The table below lists the mean nearest-neighbour distance and formation energy of 9 crystals of space group P3m1, calculated with PBE in GPAW 26.7.0. No calculation is needed for the mean atomic mass, which is determined by the formula.

```
crystal	mean nearest-neighbour distance (Å)	mean atomic mass (u)	formation energy (eV/atom)
Si5Ge3C4	2.010	34	0.759
GaInBP3	2.223	48	-0.030
LiCrAsBr	2.619	53	-0.593
ZrHfSnO6	2.200	54	-2.713
TaMo7N8	2.164	60	-0.484
ZnInNiP	2.383	67	-0.126
Ge3TeSeS	2.696	76	-0.170
Nb2GeSn	2.841	94	0.272
Au7Pd3Sn2Bi3	2.836	171	-0.091
```

There is a tendency for the mean atomic mass to be higher where the mean nearest-neighbour distance is larger. For GaInBP3 and TaMo7N8, the tendency is reversed. Although GaInBP3 has the larger mean nearest-neighbour distance (2.223 Å against 2.164 Å), its mean atomic mass of 48 u is lower than that of TaMo7N8, 60 u. The mean nearest-neighbour distance ranges from 2.010 Å for Si5Ge3C4 to 2.841 Å for Nb2GeSn.